### Calculated minimum direct gaps of crystals of space group Pmm2

This table gives calculated minimum direct gaps for 7 crystals of space group Pmm2. The calculations used LDA and were run in VASP 6.6.1. The structures used here were not relaxed with the same method. They had been relaxed with r2SCAN+rVV10 first. Do not count the mean atomic mass among the results. You can work it out from the formula.

| crystal | minimum direct gap (eV) | mean atomic mass (u) |
|---|---|---|
| Ca2TaBiO6 | 2.0 | 57 |
| WMo3S8 | 1.5 | 61 |
| Sr2TaBiO6 | 2.2 | 66 |
| TaSn2BiO6 | 1.6 | 72 |
| TaPb2BiO6 | 1.4 | 90 |
| WMo3Se8 | 1.2 | 92 |
| WMo3Te8 | 0.9 | 124 |

Start with the extremes. Sr2TaBiO6 has the largest minimum direct gap in the table, at 2.2 eV. WMo3Te8 has the smallest, at 0.9 eV. A rough rule holds in this set. A larger minimum direct gap tends to come with a lower mean atomic mass. Treat it as a tendency only. Here is a case that breaks the rule. Sr2TaBiO6 has a minimum direct gap of 2.2 eV, Ca2TaBiO6 one of 2.0 eV. So the minimum direct gap is larger for Sr2TaBiO6. Its mean atomic mass is 66 u, though, and that is higher than 57 u for Ca2TaBiO6. Look at the 3 crystals that contain molybdenum. On average their minimum direct gap is 1.2 eV. For all the others it is 1.8 eV.